# Crystals that contain molybdenum: band gaps

We calculate the band gaps of 8 crystals that contain molybdenum with SCAN, using GPAW, and collect the results below. We relax all structures with PBE+D3(BJ) before these calculations. The calculations do not produce the mean atomic mass. The formula determines it.

```
crystal     structure  mean atomic mass (u)  band gap (eV)
TaMoTeSe3        P3m1                   107           0.00
WMoTe2S2        P-6m2                   100           0.00
ReMoSe2S2        P3m1                    84           0.00
TaMoS4          P-6m2                    68           0.00
WMoSe2S2        P-6m2                    84           0.62
W2Mo2Se5S3       P3m1                    88           0.64
Mo2SeS3          P3m1                    61           0.79
WMoSe4          P-6m2                    99           0.93
```

WMoTe2S2 and WMoSe4 agree closely in mean atomic mass at 100 u and 99 u, but their band gaps of 0.00 eV and 0.93 eV are clearly apart. The mean atomic mass gives no useful indication of the band gap here. The 4 crystals that contain tungsten have a mean band gap of 0.55 eV, the others 0.20 eV.